# Volume per atom, longitudinal speed of sound and Young's modulus across crystals that contain tin

For 12 crystals that contain tin, volume per atom, longitudinal speed of sound and Young's modulus were calculated with PBEsol, using the unnamed code. The results are tabulated below.

```
crystal,structure,volume per atom (Å³),longitudinal speed of sound (km/s),Young's modulus (GPa)
SnSiO4,C222_1,16.33,3.0,31.54
ZnCdSn2As2P2,P1,24.98,4.5,79.92
CsSnI3,cubic perovskite,45.82,2.6,21.66
GeSn2Te4,C2/m,30.14,2.9,37.89
HfSnO4,Cmmm,12.36,6.4,248.44
SnSe2,Pbca,28.29,2.5,9.69
Co2NiCuSn4,C2/m,16.92,4.7,136.57
SiSn,wurtzite,26.92,5.0,93.18
NiPd2Sn,P4/mmm,14.69,5.0,193.19
TiSnO3,P2_1/m,14.15,4.0,68.29
Ti6AlSnC2,Fm-3m,14.48,7.2,211.50
SnO2,Pbca,12.73,6.3,189.29
```

Of all entries, HfSnO4 shows the highest Young's modulus (248.44 GPa) and SnSe2 the lowest (9.69 GPa). A higher Young's modulus generally goes with a higher longitudinal speed of sound, though not in every case. GeSn2Te4 and SnSiO4 go against this tendency. GeSn2Te4 has the higher Young's modulus (37.89 GPa against 31.54 GPa), yet its longitudinal speed of sound is lower: 2.9 km/s against 3.0 km/s.